## Table of maximum atomic spin moment and gap between filled and empty levels for silicon vacancies

These are my PBE+D3(BJ) results from GPAW 26.7.0 for 6 silicon vacancies, listing the maximum atomic spin moment and gap between filled and empty levels of each. Before these calculations, the geometries had already been relaxed with PBEsol.

```
crystal  crystal structure                                                                 defect  max. spin moment of an atom (μB)  gap between filled and empty levels (eV)
ZnSiO3                 R32                                           Si vacancy, cell of 39 atoms                             0.161                                       0.0
Si3N4                I-43d                                           Si vacancy, cell of 27 atoms                             0.233                                       0.0
Ge2SiN4             P2_1/m                                           Si vacancy, cell of 27 atoms                             0.350                                       0.0
SnSiO4                Cmmm  Si vacancy, +0.8% biaxial strain in the (001) plane, cell of 23 atoms                             0.356                                       0.0
SiO2              P4_12_12                                           Si vacancy, cell of 23 atoms                             0.565                                       0.9
Si3GeO8                 C2                             Si vacancy (site 2 of 2), cell of 23 atoms                             0.586                                       1.1
```

As a rough trend, the entries with a larger maximum atomic spin moment also have a larger gap between filled and empty levels. I get the largest maximum atomic spin moment for the Si vacancy in Si3GeO8, 0.586 μB, and the smallest maximum atomic spin moment for the Si vacancy in ZnSiO3, 0.161 μB.